For 16 crystals of space group P6_3/mmc, the density and volume per atom were obtained from PW91 calculations in GPAW and are collected in the following table. The values of the mean atomic mass follow from the formula of each crystal and are not computed quantities.

```
crystal  density (g/cm³)  volume per atom (Å³)  mean atomic mass (u)
MoN2               7.197                  9.53                 41.32
Al                 2.688                 16.67                 26.98
InC                6.378                 16.51                 63.42
TiGe               4.630                 21.61                 60.25
Li2AgP             4.002                 15.84                 38.18
NbC                6.625                 13.15                 52.46
PbTe               6.402                 43.42                167.40
Pt2Ge             15.979                 16.03                154.26
LiBC               2.133                  7.72                  9.92
Si                 2.280                 20.46                 28.09
ReB2              12.538                  9.17                 69.28
MoB2               7.083                  9.19                 39.19
Pd2Ge             10.287                 15.36                 95.16
Ga2Mo              7.618                 17.10                 78.47
NaNbS2             4.140                 18.05                 45.00
NbW2C3            11.048                 12.44                 82.77
```

Of all entries, Pt2Ge shows the highest density (15.979 g/cm³) and LiBC the lowest (2.133 g/cm³). A higher density is generally accompanied by a higher mean atomic mass, although the trend is not strict. An exception is found for ReB2 and PbTe. The density of ReB2 is higher (12.538 g/cm³ against 6.402 g/cm³), yet its mean atomic mass is lower (69.28 u against 167.40 u). Despite its heavier atoms, PbTe is less dense than ReB2 because its atoms take up more room, with a volume per atom of 43.42 Å³ against 9.17 Å³. As the density is the mean atomic mass divided by the volume per atom, this fully accounts for the result. A mean density of 10.299 g/cm³ is obtained for the 3 crystals that contain germanium, and one of 6.164 g/cm³ for the remaining crystals.